Listed here are 10 crystals that contain selenium with their effective hole mass, formation energy, effective electron mass and band gap, as calculated with r2SCAN+D3(BJ) in GPAW 26.7.0.

| crystal | hole mass (mₑ) | formation energy (eV/atom) | electron mass (mₑ) | band gap (eV) |
|---|---|---|---|---|
| BiSbTe2Se (P2_1/m) | 0.14 | -0.2660 | 0.103 | 0.36 |
| BiSb3Te2Se4 (Pm) | 0.31 | -0.2319 | 0.134 | 0.59 |
| GeSn3Se4S4 (P1) | 0.59 | -0.4135 | 0.290 | 1.86 |
| In4SeS3 (P1) | 0.38 | -0.7323 | 0.305 | 1.52 |
| Sn3Se4S2 (P3m1) | 0.64 | -0.4872 | 0.368 | 0.96 |
| ZrHfSnSe6 (P3m1) | 0.30 | -1.1954 | 0.453 | 0.69 |
| ZrPtSn2Se8 (P2/m) | 0.50 | -0.6773 | 0.474 | 0.49 |
| MoTeSe (P6_3mc) | 1.07 | -0.5214 | 0.554 | 0.79 |
| CuSbP2Se6 (C2) | 0.65 | -0.1532 | 0.615 | 1.07 |
| Mo2TeSe2S (P2_1/m) | 1.12 | -0.7121 | 0.680 | 0.94 |

Of the crystals listed, Mo2TeSe2S has the largest effective electron mass, 0.680 mₑ, and BiSbTe2Se the smallest, 0.103 mₑ. I see a general tendency for the effective hole mass to be larger in crystals whose effective electron mass is larger. The effective hole mass of ZrHfSnSe6 is smaller than that of GeSn3Se4S4 (0.30 mₑ against 0.59 mₑ), even though ZrHfSnSe6 has the larger effective electron mass (0.453 mₑ against 0.290 mₑ).